Table of surface energy and mean nearest-neighbour distance: films that contain lithium

This table holds calculated surface energy and mean nearest-neighbour distance for 9 films that contain lithium. The method is SevenNet-0+D3(BJ), and the program is SevenNet 0.13.0.

| crystal | crystal structure | film | surface energy (J/m²) | mean nearest-neighbour distance (Å) |
|---|---|---|---|---|
| LiCl(110) | rock salt | 14.6 Å | 0.55 | 2.447 |
| CsLiTeO4(100) | I-4 | 9.1 Å | 0.39 | 2.016 |
| LiInF4(010) | Pbcn | 17.6 Å | 0.67 | 1.986 |
| LiBiO3(11-20) | R-3c | 10.8 Å | 1.22 | 1.959 |
| LiTaO3(11-20) | R3c | 10.3 Å | 1.53 | 1.905 |
| LiNbO3(11-20) | R3c | 7.8 Å | 1.31 | 1.897 |
| Li4WO4(101) | I4/m | 8.7 Å | 0.68 | 1.894 |
| LiAlO2(11-20) | R-3m | 8.4 Å | 2.38 | 1.885 |
| LiGeBO4(100) | I-4 | 11.3 Å | 1.63 | 1.584 |

Surface energy ranges from 0.39 J/m² for CsLiTeO4(100) to 2.38 J/m² for LiAlO2(11-20). The surface energy is mostly lower where the mean nearest-neighbour distance is larger. Against this tendency, the mean nearest-neighbour distance of LiTaO3(11-20) exceeds that of Li4WO4(101) (1.905 Å against 1.894 Å), while its surface energy is higher: 1.53 J/m² against 0.68 J/m². With almost equal mean nearest-neighbour distances, 1.894 Å and 1.885 Å, Li4WO4(101) and LiAlO2(11-20) still differ clearly in surface energy: 0.68 J/m² against 2.38 J/m².